Crystals of space group Cmce that contain oxygen: formation energy, maximum atomic spin moment and volume per atom

Each of the 6 crystals of space group Cmce that contain oxygen in the table was calculated with PBE+U using VASP 6.6.1, and the columns give their formation energy, maximum atomic spin moment and volume per atom.

| crystal | formation energy (eV/atom) | max. spin moment of an atom (μB) | volume per atom (Å³) |
|---|---|---|---|
| CsSrFeO3 | −2.17 | 4.1 | 18.51 |
| Ca4Mn2O7 | −2.82 | 3.7 | 12.92 |
| RbBaCoO3 | −2.04 | 2.9 | 18.53 |
| CsBaCoO3 | −2.01 | 2.9 | 19.41 |
| KBaCoO3 | −2.06 | 2.9 | 17.91 |
| Y2CoO4 | −3.09 | 2.6 | 12.59 |

The formation energy ranges from −3.09 eV/atom for Y2CoO4 to −2.01 eV/atom for CsBaCoO3. The volume per atom and the formation energy go roughly hand in hand: a larger volume per atom usually comes with a higher formation energy. CsSrFeO3 and KBaCoO3 go against this trend. CsSrFeO3 has the larger volume per atom of the two (18.51 Å³ against 17.91 Å³), yet its formation energy, −2.17 eV/atom, is lower than that of KBaCoO3, −2.06 eV/atom. The series KBaCoO3 −2.06 eV/atom, RbBaCoO3 −2.04 eV/atom, CsBaCoO3 −2.01 eV/atom replaces a single element by the next one down its group, and each step raises the formation energy.